**Computed values of density of states near the Fermi level and surface energy for films that contain germanium**

In the following table I have gathered the density of states near the Fermi level and surface energy of 7 films that contain germanium, which were obtained from PBEsol calculations carried out in the unnamed code.

| crystal | crystal structure | film | DOS within 0.2 eV of the Fermi level (states/eV per atom) | surface energy (J/m²) |
|---|---|---|---|---|
| Ti2SiGe(010) | P2_1/m | 7.3 Å | 0.7 | 1.921 |
| LaPt2SiGe(010) | Pmm2 | 10.8 Å | 0.5 | 1.221 |
| NbW2SiGe5(010) | Cm | 7.0 Å | 0.7 | 2.009 |
| Ni6Ge2P(10-10) | P-62m | 15.9 Å | 0.4 | 1.861 |
| WMoSi3Ge(010) | Amm2 | 6.8 Å | 0.7 | 2.329 |
| IrRuSiGe(110) | P4mm | 4.1 Å | 0.9 | 1.691 |
| BaCo2Ge2(100) | I4/mmm | 9.9 Å | 0.8 | 1.435 |

At 2.329 J/m², the surface energy of WMoSi3Ge(010) is the highest in the table, whereas LaPt2SiGe(010) has the lowest surface energy, with 1.221 J/m². The surface energy does not follow the density of states near the Fermi level in any obvious pattern across this set of crystals.